This brief covers 12 crystals that contain germanium. For each, it gives effective hole mass and minimum direct gap. The values come from GLLB-SC calculations run in GPAW. The structures were relaxed beforehand with r2SCAN.

| crystal | hole mass (mₑ) | minimum direct gap (eV) |
|---|---|---|
| GeTe (P6_3/mmc) | 0.1 | 0.636 |
| BaSrGe (half-Heusler) | 0.7 | 0.800 |
| Si2Ge2Sn (Cm) | 0.1 | 0.824 |
| Si11Ge (Cm) | 0.3 | 1.049 |
| Si4Ge5Sn (I-4) | 0.1 | 1.593 |
| K2Hg3Ge2S8 (C2) | 0.9 | 3.319 |
| TiGeN2O (Cc) | 2.3 | 4.542 |
| BaGe6N8 (Imm2) | 1.6 | 4.995 |
| Hf2SiGeO8 (Cmm2) | 2.1 | 5.349 |
| SiGeO4 (Cmmm) | 1.5 | 5.514 |
| Si3GeO8 (C2/m) | 1.3 | 6.553 |
| Si2GeSnO8 (P3) | 3.0 | 6.724 |

Mean effective hole mass: 2.0 mₑ for the 5 crystals that contain oxygen, 0.5 mₑ for all others. Sorting by effective hole mass roughly sorts by minimum direct gap too. The crystals with a larger effective hole mass mostly show a larger minimum direct gap. The trend fails for TiGeN2O and Si3GeO8. By effective hole mass, TiGeN2O is ahead: 2.3 mₑ against 1.3 mₑ. By minimum direct gap, the result is smaller for TiGeN2O: 4.542 eV against 6.553 eV.